### Table of crystals that contain indium with Young's modulus, formation energy and transverse speed of sound

The table holds 15 crystals that contain indium. It lists their Young's modulus, formation energy and transverse speed of sound. UPET was used to compute these with PET-OMat-S. Unlike the other values, the mean atomic mass is not computed. It comes from the formula alone.

```
crystal          structure  Young's modulus (GPa)  formation energy (eV/atom)  transverse speed of sound (km/s)  mean atomic mass (u)
Al2Ga3InN6            C2/m                  274.4                     -0.3198                               4.1                 38.50
YSc2InN4                P1                  272.4                     -1.3171                               4.4                 43.71
Y3In4N7               C2/m                  203.8                     -0.6307                               3.4                 58.86
MgMn6InC2            Fm-3m                  162.8                     -0.0572                               3.1                 49.28
In3CoNi2              Cmmm                  122.3                     -0.0962                               2.4                 86.80
Al5GaIn2As8           Imm2                   87.1                     -0.3829                               2.8                 64.60
AlGa3InSb4As            Cm                   66.1                     -0.1650                               2.3                 91.29
In2Pt         antifluorite                   62.3                     -0.4950                               1.5                141.57
InPtSn              P4/mmm                   60.1                     -0.4792                               1.4                142.87
Ga2In4Sb3As3         P-4m2                   58.7                     -0.1609                               2.1                 99.06
In2Ir         antifluorite                   52.9                     -0.1853                               1.3                140.62
InAs             rock salt                   49.3                     -0.0349                               1.6                 94.87
ZnIn2S4               Aem2                   47.1                     -0.6323                               2.2                 60.47
In2CuAgSe4            Aem2                   42.8                     -0.4003                               1.7                 89.62
In2HgS4                I-4                   39.2                     -0.4544                               1.8                 79.78
```

The highest Young's modulus belongs to Al2Ga3InN6, with 274.4 GPa. The lowest belongs to In2HgS4, with 39.2 GPa. The transverse speed of sound mostly grows with the Young's modulus. A few crystals may break this pattern. Compare In2Pt with ZnIn2S4. The Young's modulus is higher for In2Pt, at 62.3 GPa against 47.1 GPa. The transverse speed of sound of In2Pt, 1.5 km/s, is nevertheless lower than that of ZnIn2S4, 2.2 km/s. Another exception follows from InPtSn and In2HgS4. For InPtSn, the Young's modulus is 60.1 GPa. For In2HgS4, it is 39.2 GPa. So InPtSn has the higher Young's modulus. The transverse speed of sound of InPtSn, however, is lower: 1.4 km/s against 1.8 km/s.